Crystals that contain silver: densities of states near the Fermi level

This memo covers 8 crystals that contain silver. Their densities of states near the Fermi level were calculated with the unnamed plane-wave code using r2SCAN+rVV10, and the results are tabulated below. The geometries used here are those obtained from an earlier relaxation with r2SCAN. Mean atomic masses are taken from the formulae rather than from the calculations.

| crystal | mean atomic mass (u) | DOS within 0.2 eV of the Fermi level (states/eV per atom) |
|---|---|---|
| AgAu2Pt3 (C2) | 181 | 0.6 |
| Y4InAgHg2 (R-3m) | 122 | 0.7 |
| In4Ag (I4/mmm) | 113 | 0.4 |
| Ni3Ag2Sn2 (Cm) | 90 | 0.6 |
| GaCu4Ag2Sn (Amm2) | 82 | 0.3 |
| TiAlAg2 (P4/mmm) | 73 | 0.5 |
| AlCuAg (C2/m) | 66 | 0.2 |
| AlCuAg (Imm2) | 66 | 0.2 |

A higher mean atomic mass tends to go with a higher density of states near the Fermi level, although not in every case. AgAu2Pt3 and Y4InAgHg2 are an exception: the mean atomic mass of AgAu2Pt3 is higher (181 u against 122 u), but its density of states near the Fermi level of 0.6 states/eV per atom is lower than that of Y4InAgHg2 (0.7 states/eV per atom). Averaged over the 3 crystals that contain copper, the density of states near the Fermi level is 0.2 states/eV per atom. For the others the mean is 0.6 states/eV per atom.